Crystals that contain rubidium: minimum direct gap and effective electron mass

Here are 9 crystals that contain rubidium. The columns show minimum direct gap and effective electron mass. These are calculated values. The method is r2SCAN, and the program is GPAW 26.7.0. The mean atomic mass is not a calculated result. It follows from the formula.

\begin{tabular}{lrrrr}
\hline
crystal & structure & minimum direct gap (eV) & electron mass (mₑ) & mean atomic mass (u) \\
\hline
Rb3Sb & P6\_3/mmc & 0.573 & 0.153 & 95 \\
RbPbCl3 & cubic perovskite & 2.385 & 0.278 & 80 \\
RbIn2AgBr8 & P-1 & 1.278 & 0.405 & 89 \\
RbKMg2F6 & Fm-3m & 8.278 & 0.496 & 29 \\
Rb4SiO4 & P-1 & 3.295 & 0.452 & 48 \\
Rb2TaNbO6 & Pmm2 & 2.913 & 0.571 & 54 \\
RbCuO & I4/mmm & 1.553 & 0.511 & 55 \\
Rb2SnBr6 & Fm-3m & 1.673 & 0.367 & 85 \\
Rb2NaYF6 & Fm-3m & 7.594 & 0.508 & 40 \\
\hline
\end{tabular}

Among these crystals, Rb2TaNbO6 has the largest effective electron mass. Rb3Sb has the smallest one. The effective electron mass tends to go against the mean atomic mass. Crystals whose mean atomic mass is higher mostly have an effective electron mass that is smaller. An exception is Rb2TaNbO6 compared with RbKMg2F6. Its mean atomic mass is higher: 54 u versus 29 u. Its effective electron mass is larger: 0.571 mₑ versus 0.496 mₑ. RbIn2AgBr8 and RbPbCl3 likewise go against the tendency. The mean atomic mass of RbIn2AgBr8 is 89 u, and that of RbPbCl3 is 80 u. The higher mean atomic mass belongs to RbIn2AgBr8. Even so, RbIn2AgBr8 has the larger effective electron mass. Its value is 0.405 mₑ, compared with 0.278 mₑ for RbPbCl3. Group the crystals by whether they contain oxygen. The 3 that do average 0.511 mₑ in effective electron mass. The others average 0.368 mₑ.